Maximum zone-centre phonon frequencies without LO shift of crystals of two elements

The maximum zone-centre phonon frequencies without LO shift shown for the following 17 crystals of two elements were obtained by calculation, with PBEsol+D3 as the method and SIESTA as the code. Mean atomic masses are derived from the formulas and are not outputs of the calculations.

```
crystal             mean atomic mass (u)  max. phonon at Γ, no LO shift (cm⁻¹)
SiC (zinc blende)                  20.05                                   812
AlN (NiAs type)                    20.49                                   796
CaF2 (fluorite)                    26.02                                   328
InSe (C2/m)                        96.90                                   221
GaSb (wurtzite)                    95.74                                   227
CdTe (zinc blende)                120.00                                   158
SrF2 (fluorite)                    41.87                                   285
Si5C3 (P-43m)                      22.06                                   672
SnS2 (CdI2 type)                   60.94                                   339
GaP (zinc blende)                  50.35                                   368
GaAs (wurtzite)                    72.32                                   271
ZnSe (wurtzite)                    72.18                                   239
BP (zinc blende)                   20.89                                   835
InAs (zinc blende)                 94.87                                   221
CsF (rock salt)                    75.95                                   122
InSe (R3m)                         96.90                                   234
InP (zinc blende)                  72.90                                   305
```

The maximum zone-centre phonon frequency without LO shift is highest for BP and lowest for CsF, with values of 835 cm⁻¹ and 122 cm⁻¹. As a rule, the mean atomic mass is lower where the maximum zone-centre phonon frequency without LO shift is higher, though the trend is not strict.

For InSe (R3m) and CsF, the relation is reversed. The maximum zone-centre phonon frequency without LO shift of InSe (R3m) is higher (234 cm⁻¹ against 122 cm⁻¹), but its mean atomic mass is higher (96.90 u against 75.95 u). A further case is SnS2 compared with SrF2. Although SnS2 has the higher maximum zone-centre phonon frequency without LO shift (339 cm⁻¹ versus 285 cm⁻¹), its mean atomic mass is higher, at 60.94 u versus 41.87 u.